Table of outward shift of the neighbours, maximum shift of a host atom and defect formation energy for point defects in crystals that contain caesium

Listed here are 12 point defects in crystals that contain caesium with their outward shift of the neighbours, maximum shift of a host atom and defect formation energy. The values come from calculations with PET-OMat-S+D3(BJ), run in UPET.

| crystal | crystal structure | defect | mean outward shift of neighbours (Å) | max. shift of a host atom (Å) | defect formation energy (eV) |
|---|---|---|---|---|---|
| Cs3RbI2Br2 | R-3m | I vacancy, cell of 31 atoms | 0.025 | 0.07 | 3.503 |
| CsGaS2 | C2/c | Ga vacancy, cell of 31 atoms | -0.131 | 0.99 | 3.869 |
| CsGeIBr2 | Amm2 | I vacancy, cell of 29 atoms | 0.029 | 0.36 | 2.359 |
| CsCaH3 | cubic perovskite | Ca vacancy, cell of 39 atoms | 0.078 | 0.08 | 7.338 |
| Cs2PdI6 | Fm-3m | Cs vacancy, cell of 35 atoms | -0.022 | 0.02 | 4.303 |
| CsAuCl3 | I4/mmm | Cs vacancy, cell of 29 atoms | 0.031 | 0.14 | 4.858 |
| Cs4CdHgTe2 | R-3m | Cd-on-Hg antisite, −2% biaxial strain in the (0001) plane, cell of 32 atoms | 0.013 | 0.01 | 0.640 |
| Cs3Rb3IBr2Cl3 | Cmm2 | Cs vacancy (next to 2 Br, 4 Cl, 4 Cs, 2 I and 2 Rb), cell of 35 atoms | -0.028 | 0.43 | 3.047 |
| CsSrCl3 | Cmcm | Cl vacancy (4-fold site), cell of 29 atoms | 0.006 | 0.22 | 4.731 |
| Cs2NaYF6 | Fm-3m | Cs vacancy, cell of 29 atoms | 0.050 | 0.08 | 6.080 |
| Cs2ScAgCl6 | Fm-3m | Cs vacancy, cell of 29 atoms | 0.039 | 0.11 | 5.015 |
| CsCdF3 | cubic perovskite | Cs vacancy, cell of 39 atoms | 0.098 | 0.10 | 5.735 |

In this set the outward shift of the neighbours is largest for the Cs vacancy in CsCdF3 (0.098 Å) and smallest for the Ga vacancy in CsGaS2 (-0.131 Å). A larger outward shift of the neighbours goes, on the whole, with a higher defect formation energy. The I vacancy in CsGeIBr2 runs against this tendency: its outward shift of the neighbours of 0.029 Å is larger than that of the Cs vacancy in Cs2PdI6 (-0.022 Å), yet its defect formation energy, 2.359 eV, is lower than the 4.303 eV of the Cs vacancy in Cs2PdI6. For these energies, the defects are taken as neutral and atoms are exchanged with the pure elements.